## Table of crystals that contain tin with c/a ratio and shortest interatomic distance

I computed c/a ratio and shortest interatomic distance for 8 crystals that contain tin with PBE, using the unnamed code. The results are in the table. The mean atomic mass column comes straight from the formula.

| crystal | structure | c/a | mean atomic mass (u) | shortest distance (Å) |
|---|---|---|---|---|
| ZnSnP2 | chalcopyrite | 2.00 | 61.51 | 2.400 |
| Cu2ZnSnS4 | I-4 | 2.00 | 54.93 | 2.317 |
| Cu2ZnSnSe4 | I-4 | 2.00 | 78.38 | 2.433 |
| Cu2ZnSnSe4 | I-42m | 2.00 | 78.38 | 2.430 |
| CoSn | P6/mmm | 0.80 | 88.82 | 2.612 |
| SnO2 | rutile | 0.67 | 50.24 | 2.089 |
| SnS2 | rutile | 0.61 | 60.94 | 2.539 |
| SnSe2 | rutile | 0.61 | 92.22 | 2.696 |

Of all entries, SnSe2 has the largest shortest interatomic distance (2.696 Å) and SnO2 the smallest (2.089 Å). The mean atomic mass and the shortest interatomic distance tend to rise together in this table. Compare Cu2ZnSnSe4 (I-42m) and SnS2. The mean atomic mass of Cu2ZnSnSe4 (I-42m) is higher (78.38 u against 60.94 u), but its shortest interatomic distance, 2.430 Å, is smaller than that of SnS2, 2.539 Å. Replacing one element by the next in its group raises the shortest interatomic distance each time: SnO2 2.089 Å, SnS2 2.539 Å, SnSe2 2.696 Å.